### Minimum direct gap, effective hole mass and effective electron mass computed for crystals that contain boron

What follows is a table of minimum direct gap, effective hole mass and effective electron mass for 11 crystals that contain boron, computed with LAK in VASP. For the crystal structures, a relaxation with another method, PBEsol, was done first. Unlike the other columns, the mean atomic mass is simply worked out from the formula and is not a computed result.

| crystal | minimum direct gap (eV) | mean atomic mass (u) | hole mass (mₑ) | electron mass (mₑ) |
|---|---|---|---|---|
| AlBN2 (P3m1) | 5.94 | 16 | 0.82 | 0.51 |
| Al3BN4 (Pm) | 5.30 | 18 | 0.84 | 0.39 |
| Al4GaBN6 (Cm) | 4.86 | 23 | 0.82 | 0.35 |
| Al7BN8 (P3m1) | 4.76 | 19 | 0.88 | 0.40 |
| B2PN (R3m) | 1.77 | 17 | 0.28 | 0.42 |
| Ga2InBN4 (Cm) | 1.71 | 40 | 0.52 | 0.23 |
| Sc3BN4 (Pm) | 1.36 | 25 | 3.82 | 0.93 |
| InBN2 (P3m1) | 1.33 | 38 | 0.48 | 0.22 |
| GaB4P5 (Cm) | 1.11 | 27 | 0.31 | 0.31 |
| GaInBP3 (P3m1) | 0.69 | 48 | 0.30 | 0.21 |
| In3BN4 (Pm) | 0.64 | 51 | 0.27 | 0.12 |

As a rough guide, the crystals whose effective hole mass is larger are mostly also the ones whose effective electron mass is larger. Compare Ga2InBN4 with B2PN: the effective hole mass is 0.52 mₑ for Ga2InBN4 and 0.28 mₑ for B2PN, so Ga2InBN4 has the larger effective hole mass. Even so, its effective electron mass of 0.23 mₑ is smaller than the 0.42 mₑ of B2PN. The same kind of exception shows up for Al7BN8 and AlBN2. Going by effective hole mass, Al7BN8 is ahead with 0.88 mₑ to 0.82 mₑ, and still its effective electron mass of 0.40 mₑ is smaller than the 0.51 mₑ we get for AlBN2. Sc3BN4 has the largest effective hole mass in the table, at 3.82 mₑ. The smallest effective hole mass belongs to In3BN4, at 0.27 mₑ.

One caution: a calculation of this kind does not show that a crystal can be made. Some of the ones here exist only on paper.